Listed here are 11 nitrogen vacancies, each with its defect formation energy and density of states near the Fermi level as calculated in VASP at the PBE level.

```
crystal,crystal structure,defect,defect formation energy (eV),DOS within 0.4 eV of the Fermi level (states/eV per atom)
Hf4Al2CN,P-3m1,"N vacancy, cell of 31 atoms",4.444,0.44
ZrTi7N4,Amm2,"N vacancy (site 2 of 3), cell of 23 atoms",4.229,0.66
ZrHfTiN3,I4mm,"N vacancy (next to 4 Hf, 1 Ti and 1 Zr), cell of 29 atoms",3.317,0.40
TiTaN2,P-3m1,"N vacancy, cell of 35 atoms",3.298,0.57
TaNbN,P31m,"N vacancy (site 1 of 2), cell of 26 atoms",3.233,0.51
Zr2CN,P4/mmm,"N vacancy (site 2 of 2), cell of 47 atoms",3.101,0.26
Zr2HfN3,P-3m1,"N vacancy (site 3 of 3), cell of 35 atoms",3.054,0.32
HfTaN2,P-6m2,"N vacancy, cell of 35 atoms",2.894,0.37
TaMoN2,P6_3/mmc,"N vacancy, cell of 31 atoms",2.870,0.32
HfTi2N3,P2/m,"N vacancy (site 3 of 4), cell of 23 atoms",2.570,0.42
NbN,Amm2,"N vacancy, −0.75% biaxial strain in the (11-20) plane, cell of 31 atoms",1.967,0.25
```

There is a general tendency for the density of states near the Fermi level to be higher in crystals whose defect formation energy is higher, with some exceptions. The tendency does not hold for the N vacancy in Zr2CN and the N vacancy in HfTi2N3. Although the defect formation energy of the N vacancy in Zr2CN is higher (3.101 eV against 2.570 eV), its density of states near the Fermi level is lower than that of the N vacancy in HfTi2N3 (0.26 states/eV per atom against 0.42 states/eV per atom). Likewise, the N vacancy in Hf4Al2CN has a higher defect formation energy than the N vacancy in TiTaN2, with 4.444 eV against 3.298 eV, and still its density of states near the Fermi level of 0.44 states/eV per atom is lower than the 0.57 states/eV per atom found for the N vacancy in TiTaN2. For the 4 crystals that contain titanium, the density of states near the Fermi level averages 0.51 states/eV per atom, whereas the other crystals come to 0.35 states/eV per atom on average.